# The elastic constant C12 and Poisson's ratio of crystals of four elements

In this example, LAMMPS and EAM were used to calculate the elastic constant C12 and Poisson's ratio for 11 crystals of four elements, and the results are collected in the table below.

```
crystal      structure  C12 (GPa)  Poisson's ratio
Zr3Al3NiCu2      P-62m     100.68           0.3796
CoNi4Cu2Pt        P3m1     138.06           0.3276
Fe3NiPdPt         P3m1     155.86           0.3581
TiNiWMo          F-43m     156.78           0.3256
TiFeNi3Pt3       P-4m2     162.77           0.3747
CoNi3Cu8Ag4       P3m1     106.80           0.3850
FeNi4Pd2Pt        P4mm     140.34           0.3524
TiCoPtMo         F-43m     156.94           0.3876
Fe7CoNi5Pt        P4mm      60.13           0.3534
FeNiPdPt        P4/mmm     167.08           0.3583
CoNiCu3Pt         P3m1     117.15           0.3425
```

Next, look at elastic constant C12 against Poisson's ratio. Here the values do not follow any clear pattern. Looking down the column, FeNiPdPt has the highest elastic constant C12 in the table (167.08 GPa), while Fe7CoNi5Pt has the lowest (60.13 GPa).